**Table of effective electron mass and band gap for crystals that contain calcium**

PBEsol+D3 calculations in SIESTA supply the effective electron mass and band gap for the 14 crystals that contain calcium of this table.

```
crystal             structure  electron mass (mₑ)  band gap (eV)
K2CaC2O6                 R-3m               1.276          4.335
CaCdC2O6                  R-3               0.869          3.623
Ca2ZnCl2O2             I4/mmm               0.742          2.101
CaCdF4                   Pmmn               0.539          4.259
CaSiO3       cubic perovskite               0.505          3.837
Ca4H7F                  P-43m               0.503          0.793
CaSi2O5                  C2/c               0.441          5.027
Ca2AsCl                  R-3m               0.419          1.272
Ca2AsBr                  R-3m               0.405          1.362
CaSe                rock salt               0.350          2.042
CaSn2O5                  C2/c               0.277          1.589
Ca2MgZnI2N2              Cmm2               0.272          0.607
Ca6Si2SO                 C2/m               0.210          0.547
CaPb2O5                  C2/c               0.194          0.387
```

At 1.276 mₑ, the effective electron mass of K2CaC2O6 is the largest in the table. That of CaPb2O5, at 0.194 mₑ, is the smallest. A larger band gap mostly goes with a larger effective electron mass.

CaSi2O5 has a larger band gap than CaCdC2O6 (5.027 eV against 3.623 eV). Its effective electron mass, at 0.441 mₑ, is nevertheless smaller than the 0.869 mₑ of CaCdC2O6. With almost equal band gap, 4.335 eV for K2CaC2O6 and 4.259 eV for CaCdF4, the two differ clearly in effective electron mass: 1.276 mₑ against 0.539 mₑ.